### Calculated elastic constant C33, elastic constant C13 and Fermi velocity of crystals of space group P4/mmm

Calculations with revPBE in SIESTA gave the elastic constant C33, elastic constant C13 and Fermi velocity of 10 crystals of space group P4/mmm, which the table reports.

\begin{tabular}{lrrr}
\hline
crystal & C33 (GPa) & C13 (GPa) & mean Fermi velocity (×10⁵ m/s) \\
\hline
TiNbC2 & 604 & 108.9 & 6.146 \\
TiTaC2 & 628 & 115.0 & 6.863 \\
Al2Pt & 166 & 116.4 & 8.115 \\
TiWC2 & 729 & 114.2 & 6.887 \\
Al2Ru & 312 & 79.2 & 8.187 \\
ZrHfN2 & 514 & 108.2 & 9.807 \\
NbSF2 & 321 & 21.3 & 4.662 \\
Al2Ir & 382 & 80.1 & 8.660 \\
Al2Rh & 303 & 69.2 & 7.067 \\
ZrTiC2 & 463 & 104.0 & 4.860 \\
\hline
\end{tabular}

ZrHfN2 shows the highest Fermi velocity in the table, 9.807 ×10⁵ m/s. The lowest Fermi velocity, 4.662 ×10⁵ m/s, belongs to NbSF2. In this set, the Fermi velocity does not follow the elastic constant C33 in any clear way. Splitting the table gives 4 crystals that contain titanium, with a mean Fermi velocity of 6.189 ×10⁵ m/s. The other crystals average 7.750 ×10⁵ m/s.